Band gaps of crystals that contain zirconium

For 16 crystals that contain zirconium, the band gaps shown below come from calculations with HSEsol, run in the unnamed code. Before these calculations, the crystal structures had been relaxed with PBEsol. Unlike the other columns, the mean atomic mass needs no calculation, since the formula alone fixes it.

```
crystal                    band gap (eV)  mean atomic mass (u)
ZrHf2Pb3O9 (Cm)                      4.0                 80.92
ZrHfTi2Pb4O12 (I4mm)                 2.9                 69.31
PbZrO3 (cubic perovskite)            3.4                 69.28
ZrRuN (P4/nmm)                       0.0                 68.77
ZrTiPb2O6 (Amm2)                     3.2                 64.95
ZrHfMo2N4 (P4/mmm)                   0.0                 64.71
La2ZrFeS6 (Fm-3m)                    1.4                 61.72
ZrHfO4 (C2/m)                        5.7                 55.62
ZrHfV2N4 (P4/mmm)                    0.0                 53.45
ZrHfTi2N4 (P4/mmm)                   0.0                 52.68
Ba2SrZr3O9 (Pmm2)                    4.7                 52.00
ZrHfMo2O8 (C222)                     0.0                 49.13
ZrHfNb2O8 (C222)                     0.0                 48.63
ZrO2 (Pnma)                          5.9                 41.07
ZrO2 (Pbca)                          5.4                 41.07
CaZrO3 (cubic perovskite)            4.8                 35.86
```

With a mean atomic mass of 52.68 u against 52.00 u, ZrHfTi2N4 and Ba2SrZr3O9 are close in that respect. Their band gaps are not, at 0.0 eV and 4.7 eV. Set side by side, the mean atomic masses and band gaps in the table do not follow each other in any obvious way. On average, the band gap comes to 0.0 eV for the 4 crystals that contain nitrogen, and to 3.5 eV for the rest.